Below are maximum zone-centre phonon frequency without LO shift, mean nearest-neighbour distance and density of 8 crystals that contain arsenic, calculated with SevenNet-l3i5 using SevenNet 0.13.0. The column of mean atomic mass is taken from the formulas alone.

| crystal | max. phonon at Γ, no LO shift (cm⁻¹) | mean atomic mass (u) | mean nearest-neighbour distance (Å) | density (g/cm³) |
|---|---|---|---|---|
| Ga2AsP (R3m) | 325.8 | 61 | 2.4060 | 4.6 |
| Ga6Sb3As2P (P31m) | 319.4 | 80 | 2.4883 | 5.1 |
| CdCoSi2As2 (R3m) | 364.9 | 63 | 2.4452 | 5.9 |
| In6AsN5 (P31m) | 499.1 | 69 | 2.2297 | 6.5 |
| Cu3As (ReO3 type) | 346.7 | 66 | 2.2656 | 4.7 |
| CoPdSbAs (Pmm2) | 255.3 | 91 | 2.5111 | 8.7 |
| Ba2AlAs (Amm2) | 210.1 | 94 | 3.0935 | 4.5 |
| Ga4InAs5 (I-4m2) | 238.7 | 77 | 2.5171 | 5.1 |

- The highest maximum zone-centre phonon frequency without LO shift in the table belongs to In6AsN5, at 499.1 cm⁻¹, and the lowest to Ba2AlAs, at 210.1 cm⁻¹.
- On the whole, maximum zone-centre phonon frequency without LO shift runs against mean nearest-neighbour distance: where the mean nearest-neighbour distance is larger, the maximum zone-centre phonon frequency without LO shift tends to be lower.
- The trend does not hold for CdCoSi2As2 and Ga2AsP. Although the mean nearest-neighbour distance of CdCoSi2As2 is larger (2.4452 Å versus 2.4060 Å), its maximum zone-centre phonon frequency without LO shift is higher (364.9 cm⁻¹ versus 325.8 cm⁻¹).